## Crystals that contain scandium: density of states near the Fermi level, mean nearest-neighbour distance and density from calculation

The table below lists the density of states near the Fermi level, mean nearest-neighbour distance and density of 9 crystals that contain scandium, all calculated with rev-vdW-DF2 in CP2K.

```
crystal     structure  DOS within 0.2 eV of the Fermi level (states/eV per atom)  mean nearest-neighbour distance (Å)  density (g/cm³)
Rb2ScTlCl6     P4/mmm                                                       0.17                                2.801            3.219
ScBi        rock salt                                                       0.20                                3.021            7.645
ScAgSi          P-62m                                                       0.20                                2.674            5.635
ScTaSb2Cl2       P2/m                                                       0.44                                2.644            6.143
ScGaPd2       Heusler                                                       0.49                                2.753            8.461
Sc2ZnPd       Heusler                                                       0.65                                2.867            5.988
ScNbBr2N2       P-6m2                                                       0.76                                2.221            4.939
ScRu        CsCl type                                                       0.94                                2.765            7.450
Sc2AlAg         F-43m                                                       1.44                                2.938            4.781
```

Of all the crystals listed, ScGaPd2 has the highest density (8.461 g/cm³) and Rb2ScTlCl6 the lowest density (3.219 g/cm³). Set against each other, the mean nearest-neighbour distances and densities of these crystals scatter without a clear pattern.